Results for crystals that contain titanium: volume per atom and density

This table holds volume per atom and density of 12 crystals that contain titanium, each computed with PBE using the unnamed plane-wave code.

| crystal | structure | volume per atom (Å³) | density (g/cm³) |
|---|---|---|---|
| TiPdGe | P-62m | 15.853 | 7.92 |
| Ti3Ta3Si2C4 | P3m1 | 12.556 | 8.71 |
| TiCoPt3Si10 | R3m | 15.771 | 6.83 |
| Ti5CoSb2 | I4/mcm | 17.401 | 6.46 |
| Hf3TiCN3 | R3m | 11.469 | 11.54 |
| La2TiFeS6 | Fm-3m | 19.582 | 4.87 |
| TiNbN2 | Imma | 10.218 | 6.86 |
| Sr2ZrTiO6 | I4/m | 13.159 | 5.18 |
| Ti2CdPb | P4/mmm | 19.744 | 8.73 |
| HfTiSe4 | P-4m2 | 22.809 | 6.58 |
| TiTa2NbO8 | C2/m | 11.737 | 7.44 |
| SrLiTiH6 | F-43m | 12.540 | 2.18 |

The volume per atom spans 10.218 Å³ (TiNbN2) to 22.809 Å³ (HfTiSe4). Across these entries the density and the volume per atom vary without a clear pattern between them. Density is the mean atomic mass divided by the volume per atom. With mass in u and volume in Å³, multiplying by 1.6605 gives g/cm³. Ti3Ta3Si2C4 (density 8.71 g/cm³, volume per atom 12.556 Å³) and Ti2CdPb (density 8.73 g/cm³, volume per atom 19.744 Å³) match in density but not in volume per atom. Volumes from PBE tend to be slightly larger than measured ones, which makes the densities slightly too low.